# Computed band gap and effective electron mass of crystals that contain sulfur

The following table covers 11 crystals that contain sulfur. It shows their calculated band gap and effective electron mass, obtained with PW91 in VASP. These results rest on structures relaxed with PBE, which is another method than the one used here. As a rule, a band gap from PW91 is smaller than the measured band gap.

```
crystal  structure  band gap (eV)  electron mass (mₑ)
CaSO4       Pmn2_1            5.7                 0.5
PbSO4       Pmn2_1            4.0                 0.8
CdSO4       Pmn2_1            3.1                 0.4
AlCuS2       I-42d            1.7                 0.2
CsYSO         Pmm2            1.5                 0.4
HgSO4       Pmn2_1            1.4                 0.4
CdHg5S6         C2            1.3                 0.5
Ag3SbS3        R3c            0.9                 0.4
ZrSn3S8       R-3m            0.7                 0.5
TiSn3S8       R-3m            0.5                 0.6
CsInSO        Pmm2            0.3                 0.3
```

The band gap does not follow the effective electron mass in any obvious way. Neither one rises or falls with the other across the table. Of all the crystals here, CaSO4 has the largest band gap, with 5.7 eV. The smallest band gap is found for CsInSO, with 0.3 eV. The 6 crystals that contain oxygen have a mean band gap of 2.7 eV. For the rest, the mean is 1.0 eV.